Formation energy, volume per atom and density across a set of crystals of space group I-4m2

The workflow computed formation energy, volume per atom and density for 17 crystals of space group I-4m2. It used PBEsol as the method and VASP as the program. The results are collected in the following table. The mean atomic mass is fixed by the composition. The calculations play no part in it.

| crystal | formation energy (eV/atom) | volume per atom (Å³) | density (g/cm³) | mean atomic mass (u) |
|---|---|---|---|---|
| FePtB2 | -0.1465 | 9.2 | 12.332 | 68.14 |
| CrMoC | -0.0216 | 10.9 | 8.101 | 53.32 |
| Zr2SiGeO8 | -2.9569 | 11.3 | 5.018 | 34.26 |
| Si4SnC5 | 0.0076 | 11.4 | 4.253 | 29.11 |
| CoNi2Pd | 0.0453 | 11.5 | 10.182 | 70.68 |
| NbAl2Co | -0.2307 | 14.2 | 6.037 | 51.45 |
| NbAl2Ru | -0.3515 | 15.0 | 6.884 | 61.98 |
| CaNiAuP2 | -0.6105 | 16.1 | 7.392 | 71.54 |
| ZrTi2WSi4 | -0.2899 | 16.5 | 6.085 | 60.39 |
| LaCoCuGe2 | -0.5560 | 17.2 | 7.860 | 81.33 |
| ZrSO | -1.9883 | 18.7 | 4.122 | 46.43 |
| BaNiAgP2 | -0.4917 | 19.5 | 6.223 | 73.17 |
| LaGaAs | -0.8834 | 23.0 | 6.837 | 94.52 |
| Zn2PbSeS2 | -0.5271 | 24.7 | 5.395 | 80.18 |
| Hg5Se2S3 | -0.1804 | 26.9 | 7.766 | 125.71 |
| In7SbAs6 | -0.1671 | 29.1 | 5.599 | 98.22 |
| YGeSbTe4 | -0.4594 | 31.2 | 6.032 | 113.39 |

The largest volume per atom in the table is that of YGeSbTe4, 31.2 Å³. The smallest is that of FePtB2, 9.2 Å³. Crystals with a higher mean atomic mass mostly have a larger volume per atom as well.

CoNi2Pd and ZrSO are an example of an exception. Although the mean atomic mass of CoNi2Pd is higher, at 70.68 u against 46.43 u, its volume per atom is smaller, at 11.5 Å³ against 18.7 Å³. A further exception concerns FePtB2 and NbAl2Co. Of the two, FePtB2 has the higher mean atomic mass: 68.14 u compared with 51.45 u. Yet the volume per atom of FePtB2 is smaller than that of NbAl2Co: 9.2 Å³ compared with 14.2 Å³. Averaged over the 3 crystals that contain sulfur, the volume per atom is 23.4 Å³. Averaged over the others, it is 16.9 Å³.